### Table of minimum direct gap and effective hole mass for crystals that contain nitrogen

The minimum direct gap and effective hole mass of 17 crystals that contain nitrogen were obtained from r2SCAN calculations run in GPAW, and the results are tabulated here. Before these calculations, all structures had been relaxed with PBEsol. The mean atomic mass was obtained from the formula of each crystal, not from the calculations.

<table>
<tr><th>crystal</th><th>structure</th><th>mean atomic mass (u)</th><th>minimum direct gap (eV)</th><th>hole mass (mₑ)</th></tr>
<tr><td>Ga3In2N5</td><td>C2</td><td>50.9</td><td>1.1</td><td>0.290</td></tr>
<tr><td>AlGa2N3</td><td>R3</td><td>34.7</td><td>3.2</td><td>0.542</td></tr>
<tr><td>GaAl3N4</td><td>P-43m</td><td>25.8</td><td>4.0</td><td>0.640</td></tr>
<tr><td>GaN</td><td>wurtzite</td><td>41.9</td><td>2.5</td><td>0.437</td></tr>
<tr><td>Sc2GaN3</td><td>P-3m1</td><td>33.6</td><td>2.4</td><td>0.684</td></tr>
<tr><td>GaInN2</td><td>R3m</td><td>53.1</td><td>0.6</td><td>0.202</td></tr>
<tr><td>AlB3P2N2</td><td>P3m1</td><td>18.7</td><td>0.9</td><td>0.360</td></tr>
<tr><td>AlGa2N3</td><td>P3m1</td><td>34.7</td><td>3.0</td><td>0.484</td></tr>
<tr><td>AlIn2N3</td><td>R3</td><td>49.8</td><td>1.0</td><td>0.398</td></tr>
<tr><td>YGa2InN4</td><td>P-42m</td><td>49.9</td><td>1.8</td><td>1.568</td></tr>
<tr><td>ScGaN2</td><td>R3m</td><td>35.7</td><td>2.8</td><td>0.824</td></tr>
<tr><td>Sc2AlN3</td><td>I-4m2</td><td>26.5</td><td>2.8</td><td>4.656</td></tr>
<tr><td>ScAlGa2N4</td><td>P-4m2</td><td>33.4</td><td>3.1</td><td>0.897</td></tr>
<tr><td>NaN3</td><td>R-3m</td><td>16.3</td><td>4.9</td><td>2.215</td></tr>
<tr><td>ScInN2</td><td>I-42d</td><td>46.9</td><td>2.8</td><td>1.663</td></tr>
<tr><td>YScN2</td><td>P4/mmm</td><td>40.5</td><td>0.4</td><td>0.360</td></tr>
<tr><td>Y3Sc2InN6</td><td>P2/m</td><td>46.3</td><td>1.0</td><td>0.524</td></tr>
</table>

The calculated effective hole mass was largest for Sc2AlN3 (4.656 mₑ) and smallest for GaInN2 (0.202 mₑ). Where the minimum direct gap was larger, the effective hole mass was usually larger too. The tendency did not hold for AlGa2N3 (P3m1) and YGa2InN4. AlGa2N3 (P3m1) had a minimum direct gap of 3.0 eV and an effective hole mass of 0.484 mₑ, while YGa2InN4 had 1.8 eV and 1.568 mₑ, so the larger minimum direct gap came with the smaller effective hole mass.